Surface energy and mean nearest-neighbour distance in films that contain zinc, computed values

The table lists 10 films that contain zinc. For each one it gives the surface energy and mean nearest-neighbour distance. All values were calculated with rigid-ion Morse in LAMMPS.

| crystal | crystal structure | film | surface energy (J/m²) | mean nearest-neighbour distance (Å) |
|---|---|---|---|---|
| TiZnO3(0001) | R-3 | 18.4 Å | 0.976 | 1.92 |
| MgZnO2(11-20) | R3m | 6.5 Å | 1.278 | 1.92 |
| MgZn2O3(010) | Imm2 | 4.9 Å | 1.290 | 1.91 |
| Mg5ZnO6(100) | C2/m | 19.0 Å | 1.104 | 2.11 |
| ZnO(110) | zinc blende | 8.1 Å | 1.287 | 1.92 |
| Mg3Zn2O5(001) | Immm | 7.5 Å | 1.996 | 2.04 |
| ZnSn2O5(001) | Cmcm | 10.3 Å | 1.993 | 1.95 |
| Mg3ZnO4(110) | P4/mmm | 4.2 Å | 1.068 | 2.09 |
| ZnSnO3(001) | C2/m | 11.8 Å | 1.065 | 1.96 |
| Ca4ZnO5(110) | I4/m | 21.1 Å | 1.254 | 2.24 |

In this table, mean nearest-neighbour distance and surface energy show no clear relation. The surface energy spans from 0.976 J/m² for TiZnO3(0001) to 1.996 J/m² for Mg3Zn2O5(001).